# A table of band gaps for crystals that contain antimony

Calculations with r2SCAN+D3(BJ) in GPAW 26.7.0 provide the band gaps of the 16 crystals that contain antimony gathered in the table below. Unlike the other columns, the mean atomic mass requires no calculation of this kind, since it is fixed by the formula alone.

| crystal | structure | band gap (eV) | mean atomic mass (u) |
|---|---|---|---|
| BSbN2 | R3 | 2.884 | 40 |
| GaIn3Sb4 | Amm2 | 0.000 | 113 |
| NbSbS4 | Cm | 0.000 | 57 |
| Sb2Te3 | R-3m | 0.291 | 125 |
| BiSb5Te9 | Cm | 0.357 | 131 |
| Sb2Se3 | Pnma | 1.091 | 96 |
| BiSbS3 | Immm | 0.000 | 85 |
| Sb8Te5SeS6 | Pm | 0.569 | 94 |
| GaSbTeSe2 | Cm | 0.000 | 95 |
| B7SbN8 | P-6m2 | 0.000 | 19 |
| B7SbP8 | Pmm2 | 0.000 | 28 |
| GaIn2Sb2As | P3m1 | 0.000 | 103 |
| Bi2Sb4Te9 | P-3m1 | 0.389 | 137 |
| Bi2Sb2Te3S3 | Cm | 0.532 | 114 |
| Al2SbP | P3m1 | 0.799 | 52 |
| YSbI6 | R3 | 2.835 | 122 |

BSbN2, with a band gap of 2.884 eV, and YSbI6, with 2.835 eV, are hardly to be told apart by this measure, but their mean atomic masses, 40 u and 122 u, are clearly different. As far as this set of crystals is concerned, the band gap gives no clear indication of the mean atomic mass. These results do not establish that each crystal can be made, since calculations of this kind cannot show that. Some of the crystals exist only on paper.